Below are formation energy, effective hole mass and mean nearest-neighbour distance of 8 crystals that contain lead. We calculated them with Quantum ESPRESSO 7.5 at the PBE level.

```
crystal	formation energy (eV/atom)	hole mass (mₑ)	mean nearest-neighbour distance (Å)
SiGe3Pb4C8 (I-4m2)	0.94	0.1	2.06
PbS (rock salt)	-0.56	0.1	3.00
BaTiSnPbO6 (Imm2)	-2.19	1.0	2.06
CaHf2PbO6 (I-42m)	-2.94	1.4	2.19
ZrTiPb2O6 (Pmm2)	-2.40	0.6	2.04
Pb6TeSe4S (P-6m2)	-0.46	0.4	3.02
Ba2TiPbO6 (P4/mmm)	-2.35	1.3	2.21
CdPbSeS (R3m)	-0.52	0.5	2.87
```

The formation energy ranges from -2.94 eV/atom for CaHf2PbO6 to 0.94 eV/atom for SiGe3Pb4C8. The formation energy and the effective hole mass tend to move in opposite directions. The tendency does not hold for Pb6TeSe4S compared with PbS. Pb6TeSe4S has the higher formation energy, -0.46 eV/atom against -0.56 eV/atom. Its effective hole mass of 0.4 mₑ is still larger than the 0.1 mₑ of PbS. The 4 crystals that contain oxygen have a mean formation energy of -2.47 eV/atom. The others average -0.15 eV/atom.

Whether each of these crystals can be made is an open question here. These calculations do not answer it. Some have never been made.